Calculations with LDA in VASP 6.6.1 provided the shear modulus, formation energy, minimum optical phonon frequency and band gap of the 7 crystals of space group C2/m listed here.

| crystal | shear modulus (GPa) | formation energy (eV/atom) | min. optical phonon at Γ (cm⁻¹) | band gap (eV) |
|---|---|---|---|---|
| WMoSi4 | 197 | −0.509 | 164.22 | 0.00 |
| ZnSnO3 | 49 | −1.879 | 73.10 | 0.89 |
| Sc3Ga2N5 | 136 | −1.477 | 88.34 | 1.00 |
| ScInCu2O4 | 40 | −2.014 | 68.48 | 1.27 |
| Mg3Zn2O5 | 108 | −2.533 | 141.80 | 2.77 |
| MgSiO3 | 92 | −3.183 | 155.90 | 4.68 |
| Li3AlGa2O6 | 97 | −2.595 | 162.86 | 4.78 |

Crystals with a higher minimum optical phonon frequency mostly have a higher shear modulus as well. The tendency fails for MgSiO3 and Sc3Ga2N5. Although MgSiO3 has the higher minimum optical phonon frequency, 155.90 cm⁻¹ against 88.34 cm⁻¹, its shear modulus of 92 GPa is lower than the 136 GPa of Sc3Ga2N5. In this set, ScInCu2O4 has the lowest minimum optical phonon frequency, 68.48 cm⁻¹, and WMoSi4 the highest, 164.22 cm⁻¹. With nearly equal minimum optical phonon frequency, 164.22 cm⁻¹ for WMoSi4 and 162.86 cm⁻¹ for Li3AlGa2O6, the two crystals still differ clearly in shear modulus, 197 GPa compared with 97 GPa.